This table holds calculated Fermi velocity, density of states near the Fermi level and net spin moment per atom for 8 crystals of the NiAs type. The calculations used r2SCAN and were run in VASP. The geometries used here come from a prior PBEsol relaxation. The mean atomic mass is not a calculated result. It follows from the formula.

```
crystal  mean Fermi velocity (×10⁵ m/s)  DOS within 0.2 eV of the Fermi level (states/eV per atom)  mean atomic mass (u)  net moment per atom (μB)
CoCu                               5.26                                                       0.53                  61.2                       0.9
MnSi                               4.02                                                       0.58                  41.5                       1.0
MnP                                3.64                                                       0.54                  43.0                       1.1
MnN                                3.60                                                       0.52                  34.5                       1.3
CrSb                               5.41                                                       0.40                  86.9                       1.5
MnAs                               4.83                                                       0.46                  64.9                       1.6
CrSe                               3.77                                                       0.46                  65.5                       1.9
CrTe                               4.20                                                       0.41                  89.8                       1.9
```

Down the group, with only one element changed, the net spin moment per atom changes direction along the way: MnN 1.3 μB, MnP 1.1 μB, MnAs 1.6 μB. In most cases, the crystal with the higher density of states near the Fermi level has the smaller net spin moment per atom. CrSe and CrSb go against this tendency. CrSe has the higher density of states near the Fermi level of the two (0.46 states/eV per atom against 0.40 states/eV per atom). Yet its net spin moment per atom is larger: 1.9 μB against 1.5 μB.